Here we have 14 crystals of four elements, and the table gives their formation energy, volume per atom and density as we calculate them with PBEsol in VASP.

```
crystal     structure  formation energy (eV/atom)  volume per atom (Å³)  density (g/cm³)
NbSi2GeO8          Pm                      -2.486                 9.131             5.30
Nd2NiSnO6      P4/mmm                      -2.257                12.050             7.74
Na6AsPO8          P23                      -1.952                13.478             2.86
Sb2POF         P4/nmm                      -0.949                16.951             6.06
LuNiPtSi2        I4mm                      -0.874                15.490            10.40
ZrTiVSi6           P2                      -0.585                14.218             4.65
CaCu2GeSe4        I-4                      -0.556                23.987             4.81
AgAuPd6Sn4       C2/m                      -0.449                16.914            11.60
ZnCd2HgTe4       P3m1                      -0.303                32.727             6.35
TaWMoAs3           R3                      -0.259                16.290            11.65
Nb3V3CoRh          R3                      -0.179                14.465             8.51
Si4Ge2SnC          Pm                       0.245                19.232             4.19
Li2NbOsN6         R-3                       0.292                11.667             5.42
TiGeSnC          P3m1                       0.481                18.231             5.72
```

If we scan the density column, TaWMoAs3 comes out on top and Na6AsPO8 ends up at the bottom. We find no clear link between formation energy and density across this table.